### Point defects in crystals that contain sodium: defect formation energy and maximum shift of a host atom

The table lists the defect formation energy and maximum shift of a host atom of 7 point defects in crystals that contain sodium. All values were calculated with LDA in VASP 6.6.1.

```json
[
  {"crystal": "Na3ClO", "crystal structure": "Pm-3m", "defect": "Li interstitial, cell of 36 atoms", "defect formation energy (eV)": 1.3, "max. shift of a host atom (Å)": 0.6},
  {"crystal": "NaLi3S2", "crystal structure": "Fd-3m", "defect": "S interstitial, cell of 25 atoms", "defect formation energy (eV)": 2.3, "max. shift of a host atom (Å)": 0.3},
  {"crystal": "NaTaO3", "crystal structure": "P4/mbm", "defect": "Na vacancy, cell of 29 atoms", "defect formation energy (eV)": 4.6, "max. shift of a host atom (Å)": 0.1},
  {"crystal": "NaAgSe", "crystal structure": "P4/nmm", "defect": "Ag-on-Na antisite, cell of 24 atoms", "defect formation energy (eV)": 2.0, "max. shift of a host atom (Å)": 0.1},
  {"crystal": "NaIO4", "crystal structure": "I4_1/a", "defect": "O vacancy, cell of 23 atoms", "defect formation energy (eV)": -0.1, "max. shift of a host atom (Å)": 0.3},
  {"crystal": "NaSnP", "crystal structure": "P6_3mc", "defect": "P interstitial, cell of 25 atoms", "defect formation energy (eV)": 1.4, "max. shift of a host atom (Å)": 0.4},
  {"crystal": "Na2FeCoF6", "crystal structure": "C2/m", "defect": "Na vacancy, cell of 29 atoms", "defect formation energy (eV)": 2.5, "max. shift of a host atom (Å)": 0.2}
]
```

The defect formation energy of the Na vacancy in NaTaO3 is the highest in this set, at 4.6 eV. At the other end, the O vacancy in NaIO4 has a defect formation energy of -0.1 eV. The defect formation energy generally decreases with increasing maximum shift of a host atom. This holds for most, though not necessarily all, of the crystals. Compare the P interstitial in NaSnP with the O vacancy in NaIO4. The maximum shift of a host atom is 0.4 Å for the P interstitial in NaSnP and 0.3 Å for the O vacancy in NaIO4. The defect formation energy, however, is 1.4 eV for the P interstitial in NaSnP and -0.1 eV for the O vacancy in NaIO4, so that of the P interstitial in NaSnP is higher. The defects considered here carry no charge. Atoms removed or added are exchanged with the pure elements.